**Debye temperature and elastic constant C12 of crystals of three elements**

For 14 crystals of three elements, we calculated Debye temperature and elastic constant C12 with PBE in CP2K. The results are in the table.

```
crystal           structure  elastic Debye temperature (K)  C12 (GPa)
MgGeN2                  R3m                         566.83         84
SrHfO3     cubic perovskite                         507.69         76
LaRu4As12              Im-3                         387.87         68
ZrSiSe               P4/nmm                         375.96         57
LaHS                 P4/nmm                         355.96         65
GaInP2                 P3m1                         337.07         44
CaWO4              I4_1/amd                         299.82         28
ZrHfS4                I-4m2                         293.96         38
YNiBi          half-Heusler                         275.62         40
In3AsP2               I-4m2                         266.20         24
CsCaCl3    cubic perovskite                         230.48         10
Li3NbS4               P-43m                         205.11          1
GaCuSi         half-Heusler                         168.72         78
Rb2PtBr6              Fm-3m                         115.41          8
```

Where the elastic constant C12 is higher, the Debye temperature is usually higher too. Not all crystals follow this. GaCuSi has a higher elastic constant C12 than CaWO4, 78 GPa against 28 GPa. Its Debye temperature, 168.72 K, is still lower than the 299.82 K of CaWO4. The highest Debye temperature is found for MgGeN2 (566.83 K), the lowest Debye temperature for Rb2PtBr6 (115.41 K).